Calculated change in volume per atom, density of states near the Fermi level and distance to the site's neighbours for 9 point defects in crystals that contain ruthenium are given in the table. The calculations used r2SCAN as implemented in the unnamed code.

| crystal | crystal structure | defect | change in volume (%) | DOS within 0.4 eV of the Fermi level (states/eV per atom) | mean distance to neighbours (Å) |
|---|---|---|---|---|---|
| Al6Cu3IrRu4 | Amm2 | 16.7% Sn | 6.3 | 0.49 | 2.76 |
| Ru2O3 | C2/c | 16.7% F | 4.0 | 0.46 | 2.19 |
| AlRu | CsCl type | Sb-doped, cell of 32 atoms | 2.1 | 0.56 | 2.78 |
| Ta6NbCu2Ru5 | Pm | Au-doped, cell of 28 atoms | 0.7 | 0.61 | 2.90 |
| VRu | CsCl type | Ti-doped, cell of 32 atoms | 0.5 | 1.51 | 2.60 |
| Ru | hcp | As-doped, cell of 36 atoms | 0.3 | 0.82 | 2.71 |
| Al3Ru2 | I4/mmm | Ga-doped, cell of 45 atoms | 0.0 | 0.28 | 2.77 |
| TiRu | CsCl type | Mo-doped, cell of 32 atoms | 0.0 | 0.36 | 2.66 |
| Al4RhRu3 | Im-3m | Cu-doped, cell of 32 atoms | -0.2 | 0.60 | 2.61 |

The density of states near the Fermi level ranges from 0.28 states/eV per atom for Ga-doped Al3Ru2 to 1.51 states/eV per atom for Ti-doped VRu. In this set of crystals, the density of states near the Fermi level and the distance to the site's neighbours do not appear to be related in any clear way.